### Computed density of states near the Fermi level, outward shift of the neighbours and maximum shift of a host atom for a set of mercury vacancies

For 8 mercury vacancies we collect here the density of states near the Fermi level, outward shift of the neighbours and maximum shift of a host atom, obtained from calculations with PBEsol in VASP.

| crystal | crystal structure | defect | DOS within 0.4 eV of the Fermi level (states/eV per atom) | mean outward shift of neighbours (Å) | max. shift of a host atom (Å) |
|---|---|---|---|---|---|
| Na2Li4HgPb | P4/mmm | Hg vacancy, cell of 31 atoms | 0.40 | 0.1 | 0.12 |
| Na2HgSn | F-43m | Hg vacancy, cell of 31 atoms | 0.23 | -0.2 | 0.33 |
| KHg2 | Imma | Hg vacancy, cell of 23 atoms | 0.45 | 0.0 | 0.11 |
| LaHg2 | P6/mmm | Hg vacancy, cell of 35 atoms | 0.73 | -0.2 | 0.16 |
| YHg | CsCl type | Hg vacancy, cell of 31 atoms | 1.01 | 0.0 | 0.05 |
| Hg | P6/mmm | Hg vacancy (14-fold site), cell of 26 atoms | 0.27 | 0.0 | 0.20 |
| BaHg | CsCl type | Hg vacancy, cell of 31 atoms | 0.78 | 0.0 | 0.03 |
| LiHg | R-3m | Hg vacancy, cell of 31 atoms | 0.33 | 0.0 | 0.06 |

There is a general tendency for the density of states near the Fermi level to be lower where the maximum shift of a host atom is larger. Compare the Hg vacancy in LaHg2 with the Hg vacancy in LiHg. Although the Hg vacancy in LaHg2 has the larger maximum shift of a host atom (0.16 Å versus 0.06 Å), its density of states near the Fermi level of 0.73 states/eV per atom is higher than that of the Hg vacancy in LiHg, which is 0.33 states/eV per atom.